Density and minimum optical phonon frequency of crystals of space group C2/m: calculated values

Calculations with r2SCAN in the unnamed code gave the density and minimum optical phonon frequency for 16 crystals of space group C2/m, which are tabulated below.

| crystal | density (g/cm³) | min. optical phonon at Γ (cm⁻¹) |
|---|---|---|
| Y2Sc3AlN6 | 4.883 | -107.5 |
| BaW2S6 | 5.092 | 26.4 |
| ScAlN2 | 4.173 | 180.3 |
| Ge3C | 5.675 | 105.2 |
| AlIn2Cu3O6 | 6.098 | 59.1 |
| SrW2O6 | 7.259 | 110.2 |
| Na2CO3 | 2.612 | -57.9 |
| In2Si2O7 | 5.010 | 109.9 |
| Mg2CdHg3O6 | 8.307 | 69.0 |
| Sn5PbTe6 | 6.612 | -44.7 |
| ThTi2O6 | 6.066 | 113.5 |
| BaMg2Hg3O6 | 7.631 | 32.3 |
| WAs2 | 10.857 | 120.3 |
| Lu2O3 | 10.206 | 51.2 |
| InCu7O4 | 6.104 | 33.7 |
| GaInCu2O4 | 6.355 | 97.4 |

The extremes of the minimum optical phonon frequency were 180.3 cm⁻¹ for ScAlN2 and -107.5 cm⁻¹ for Y2Sc3AlN6. The minimum optical phonon frequency and the density did not follow each other in any evident way.

Negative entries in the phonon frequency table stood for imaginary frequencies. These indicated that the structure, as given, was not a stable form.